**Table of minimum direct gaps for crystals of space group P2_1/c**

The values below were calculated, not measured. They cover minimum direct gaps for 12 crystals of space group P2_1/c and were obtained with AM05 in VASP 6.6.1. The crystal structures had been relaxed with r2SCAN beforehand. The mean atomic mass needed no calculation beyond the formula.

| crystal | mean atomic mass (u) | minimum direct gap (eV) |
|---|---|---|
| CdP4 | 47 | 0.61 |
| NaSb | 72 | 0.62 |
| AgP2 | 57 | 0.65 |
| HgP4 | 65 | 0.69 |
| TaIrO4 | 73 | 0.77 |
| WO3 | 58 | 1.62 |
| TaNO | 70 | 2.11 |
| ScTaO4 | 48 | 2.62 |
| YTaO4 | 56 | 2.72 |
| LaTaO4 | 64 | 2.77 |
| ZrO2 | 41 | 3.66 |
| HfO2 | 70 | 4.09 |

Of the crystals listed, HfO2 had the largest minimum direct gap, 4.09 eV, and CdP4 the smallest minimum direct gap, 0.61 eV. Across these crystals, the minimum direct gap showed no clear dependence on the mean atomic mass. Down the group (ScTaO4 2.62 eV, YTaO4 2.72 eV, LaTaO4 2.77 eV), the minimum direct gap went up step by step.